Calculations with PBE in SIESTA 5.4.2 gave the mean nearest-neighbour distance, formation energy and density of 10 crystals of space group Cmme, which are collected in the table. The column for mean atomic mass is obtained from the formula of each crystal and not from the calculations.

```
crystal   mean nearest-neighbour distance (Å)  formation energy (eV/atom)  density (g/cm³)  mean atomic mass (u)
AgW                                      2.73                        0.33             14.3                 145.9
TiAlW4                                   2.72                        0.00             14.0                 135.0
Cd3AsP                                   2.72                        0.13              5.7                  88.6
Mg3SbP                                   2.66                       -0.34              3.0                  45.1
ScGeSbS4                                 2.66                       -0.78              3.9                  52.5
NbWSi4                                   2.65                       -0.40              7.5                  64.8
Mg3AsP                                   2.64                       -0.45              2.5                  35.8
WMoSi4                                   2.62                       -0.41              7.9                  65.4
BaNi2AsP                                 2.51                       -0.75              6.1                  72.1
YSc2InN4                                 2.28                       -1.48              5.6                  43.7
```

The mean nearest-neighbour distance ranges from 2.28 Å for YSc2InN4 to 2.73 Å for AgW. In general, the mean nearest-neighbour distance is larger where the formation energy is higher. Compared with ScGeSbS4, WMoSi4 has a higher formation energy, -0.41 eV/atom against -0.78 eV/atom. Its mean nearest-neighbour distance, however, is smaller: 2.62 Å against 2.66 Å. Volumes from PBE tend to exceed measured values slightly, which makes the densities slightly low.